**Data set of crystals of three elements: minimum optical phonon frequency, maximum zone-centre phonon frequency without LO shift and mean nearest-neighbour distance**

The minimum optical phonon frequency, maximum zone-centre phonon frequency without LO shift and mean nearest-neighbour distance listed here for 9 crystals of three elements are calculated values. We obtained them with PBE+D4 in CP2K 2026.2.

```
crystal          min. optical phonon at Γ (cm⁻¹)  max. phonon at Γ, no LO shift (cm⁻¹)  mean nearest-neighbour distance (Å)
AlBP2 (P-6m2)                             -274.6                                   726                                2.094
AlBAs2 (P-6m2)                            -236.1                                   566                                2.197
GaAlP2 (P-4m2)                            -131.1                                   457                                2.356
AlBN2 (P-6m2)                              -49.3                                  1207                                1.652
In3SbP2 (I-4m2)                             35.7                                   302                                2.622
GaInSe2 (R3m)                               40.2                                   268                                2.575
K2BrCl (P4/mmm)                             49.5                                   142                                3.236
Sb2TeSe2 (R-3m)                             60.3                                   193                                2.898
KBiS2 (R-3m)                                77.8                                   253                                2.930
```

- The mean nearest-neighbour distance ranges from 1.652 Å for AlBN2 to 3.236 Å for K2BrCl.
- As a rule, the mean nearest-neighbour distance is smaller where the maximum zone-centre phonon frequency without LO shift is higher. This is a tendency, not a strict law.
- Compare In3SbP2 with GaInSe2. Although In3SbP2 has the higher maximum zone-centre phonon frequency without LO shift (302 cm⁻¹, against 268 cm⁻¹), its mean nearest-neighbour distance of 2.622 Å is larger than the 2.575 Å of GaInSe2.

When a frequency in the phonon table is negative, read it as imaginary. This indicates that the crystal is not stable in the structure we computed.